## Calculated Young's modulus, bulk modulus and Debye temperature of crystals that contain arsenic

The table lists the Young's modulus, bulk modulus and Debye temperature of 16 crystals that contain arsenic, calculated with PBEsol in the unnamed code.

```
crystal       structure  Young's modulus (GPa)  bulk modulus (GPa)  elastic Debye temperature (K)
Th2AsIO2           P4mm                  101.3                  43                          263.1
In3As2P          Cmc2_1                   70.5                  58                          249.2
Al2GaSb2As           Cm                   82.8                  58                          296.1
AlGaSbAs           P3m1                   83.0                  59                          295.0
GaAlAs2           P-4m2                  103.4                  71                          353.1
Al2InAs2P         I-4m2                   91.9                  71                          341.8
Ca6Ag6SbAsP4        P-6                  107.1                  72                          337.8
Ga3As2P            P3m1                  114.9                  74                          362.2
Al4As3P              Pm                  101.3                  76                          403.1
Al2Ga4As3P3          Pm                  115.0                  78                          393.5
Al2B4Sb2As3P         Cm                  168.4                  99                          486.8
Al2AsP             R-3m                  125.3                  99                          455.7
Sc2AsS             R-3m                  158.5                  99                          475.6
AlB4As2P3           R3m                  218.3                 128                          671.5
TaMoAs4            P2/m                  230.2                 150                          403.6
TaAs2            I4/mmm                  231.5                 159                          373.5
```

The bulk modulus is highest for TaAs2 and lowest for Th2AsIO2. There is a tendency for the Young's modulus to be higher where the bulk modulus is higher. The tendency does not hold for AlGaSbAs and Th2AsIO2. Although AlGaSbAs has a higher bulk modulus, 59 GPa compared with 43 GPa, its Young's modulus of 83.0 GPa is lower than the 101.3 GPa of Th2AsIO2.